Computed values for crystals that contain hafnium: minimum direct gaps

The table below lists the calculated minimum direct gaps of 9 crystals that contain hafnium, obtained with PBEsol in VASP 6.6.1. All calculations start from structures that had already been relaxed with PBE. The mean atomic mass is not a calculated result but follows directly from the chemical formula.

```
crystal             minimum direct gap (eV)  mean atomic mass (u)
SrCaHfTiO6 (F-43m)                     2.41                  45.0
ZrHfTiO6 (P3m1)                        1.94                  46.0
Li2HfWO6 (R3)                          3.01                  47.2
Zr3HfO8 (Pmm2)                         4.16                  48.3
HfMoO5 (I4mm)                          0.94                  50.6
HfWO5 (Pm)                             0.82                  63.2
BaHfO2F2 (R3m)                         4.54                  64.3
HfO2 (rutile)                          3.75                  70.2
HfSe2 (I-42d)                          2.20                 112.1
```

For these crystals, the minimum direct gap and the mean atomic mass appear to vary independently of each other. The minimum direct gap spans from 0.82 eV for HfWO5 up to 4.54 eV for BaHfO2F2.